Below are bulk modulus and maximum zone-centre phonon frequency without LO shift of 12 crystals of space group R-3. All values were calculated with MACE-MPA-0 in MACE.

```
crystal    bulk modulus (GPa)  max. phonon at Γ, no LO shift (cm⁻¹)
ZnHgC2O6                  100                                  1333
HfCdB2O6                  125                                  1167
ZrCdB2O6                  125                                  1158
TiCdB2O6                  128                                  1154
LiTaO3                     82                                   786
MgSiO3                    191                                   752
Zr7Pb2O16                 181                                   713
LaMg2SbO6                 133                                   677
MgSnO3                    147                                   608
ScInBi2O6                  91                                   597
AlIn2RuO6                 150                                   589
Co2Te3                     71                                   211
```

Of all entries, MgSiO3 has the highest bulk modulus, 191 GPa, and Co2Te3 the lowest bulk modulus, 71 GPa. Between maximum zone-centre phonon frequency without LO shift and bulk modulus the table shows no evident link. The 3 crystals that contain magnesium have a mean bulk modulus of 157 GPa, the rest 117 GPa. Some of these crystals exist only on paper, and calculations of this kind do not show which ones can be made.